The table lists the band gaps of 8 crystals that contain sulfur, calculated with r2SCAN in VASP. The calculations start from structures already relaxed with PBEsol. The mean atomic mass is not a result of the calculations but follows from the formula. Calculations of this kind do not show whether all of these crystals can be made, and some of them exist only on paper.

```
crystal             mean atomic mass (u)  band gap (eV)
MnS (NiAs type)                       43           0.00
Ti2GeSnS6 (P4/mmm)                    48           0.00
Ca2ZrSnS6 (P2_1/c)                    48           1.02
BaMgS2 (P4/mmm)                       56           1.45
MgCdSeS (Pmm2)                        62           2.24
As3Se2S (P-3m1)                       69           0.00
ZnHgS2 (P2)                           83           0.77
Bi4P4TeS5 (P2/m)                      89           0.00
```

The table reveals no clear link between the band gap and the mean atomic mass.